This table collects calculated density of states near the Fermi level and volume per atom for 16 crystals with the Heusler structure. The method throughout is vdW-DF-C09, and the program is SIESTA. The mean atomic mass listed here follows from the formula alone and is not an output of the calculations.

```
crystal  mean atomic mass (u)  DOS within 0.2 eV of the Fermi level (states/eV per atom)  volume per atom (Å³)
LiMg2Ga                  31.3                                                        0.3                18.401
LiMg2Ag                  40.9                                                        0.3                18.075
TiAlNi2                  48.1                                                        0.9                12.521
MnAlNi2                  49.8                                                        0.7                11.734
TiZnNi2                  57.7                                                        0.7                12.168
TiGaNi2                  58.7                                                        0.8                12.443
TiInNi2                  70.0                                                        0.9                13.865
TiNi2Sn                  71.0                                                        0.7                13.917
MgZnAg2                  76.4                                                        0.3                16.275
TiMnRh2                  77.2                                                        0.3                14.038
MgInAg2                  88.7                                                        0.2                18.635
V2RuRe                   97.3                                                        0.9                13.473
LuMnRh2                 108.9                                                        0.5                15.801
LaInAg2                 117.4                                                        0.4                22.564
YInAu2                  149.4                                                        0.4                20.526
LuInAu2                 170.9                                                        0.4                19.878
```

Among these crystals the volume per atom is largest for LaInAg2 and smallest for MnAlNi2, with values of 22.564 Å³ and 11.734 Å³. As a rule, crystals with a larger volume per atom have a lower density of states near the Fermi level, though the tendency is not strict. Compare TiInNi2 with MnAlNi2: the volume per atom of TiInNi2 is larger (13.865 Å³ against 11.734 Å³), while its density of states near the Fermi level is higher (0.9 states/eV per atom against 0.7 states/eV per atom). This runs against the tendency. The same departure from the tendency also appears for LaInAg2 and LiMg2Ga: the volume per atom of LaInAg2 is larger (22.564 Å³ versus 18.401 Å³), but its density of states near the Fermi level is higher, at 0.4 states/eV per atom compared with 0.3 states/eV per atom.